For 13 titanium vacancies, the density of states near the Fermi level and maximum shift of a host atom given here were calculated with PBEsol, using Quantum ESPRESSO.

| crystal | crystal structure | defect | DOS within 0.4 eV of the Fermi level (states/eV per atom) | max. shift of a host atom (Å) |
|---|---|---|---|---|
| HfTi2CN2 | P-3m1 | Ti vacancy, cell of 23 atoms | 0.184 | 0.10 |
| ZrTiSi4 | Amm2 | Ti vacancy, cell of 29 atoms | 0.255 | 0.15 |
| Ti3CN2 | Immm | Ti vacancy (site 2 of 2), cell of 29 atoms | 0.266 | 0.08 |
| Zr3TiC4 | Pm-3m | Ti vacancy, cell of 31 atoms | 0.292 | 0.18 |
| Ti5CN4 | C2/m | Ti vacancy (next to 6 N), cell of 29 atoms | 0.298 | 0.11 |
| Ti2W3CN4 | P3m1 | Ti vacancy (site 1 of 2), cell of 39 atoms | 0.300 | 0.22 |
| ZrTiN2 | C2/m | Ti vacancy (site 1 of 2), cell of 23 atoms | 0.335 | 0.14 |
| ZrTi2N3 | P-3m1 | Ti vacancy, cell of 23 atoms | 0.337 | 0.10 |
| Zr3TiN4 | Pm-3m | Ti vacancy, cell of 31 atoms | 0.360 | 0.14 |
| TiN | rock salt | Ti vacancy, cell of 31 atoms | 0.396 | 0.06 |
| Ti2O | CdI2 type | Ti vacancy, cell of 26 atoms | 0.584 | 0.09 |
| Ti2N | P4_2/mnm | Ti vacancy, cell of 23 atoms | 0.610 | 0.10 |
| TiSi | Cmmm | Ti vacancy, cell of 31 atoms | 0.634 | 0.14 |

No clear connection between the maximum shift of a host atom and the density of states near the Fermi level can be seen among these crystals. The 5 crystals that contain carbon have a mean density of states near the Fermi level of 0.268 states/eV per atom, and the others one of 0.439 states/eV per atom. The density of states near the Fermi level is highest for the Ti vacancy in TiSi and lowest for the Ti vacancy in HfTi2CN2, with values of 0.634 states/eV per atom and 0.184 states/eV per atom.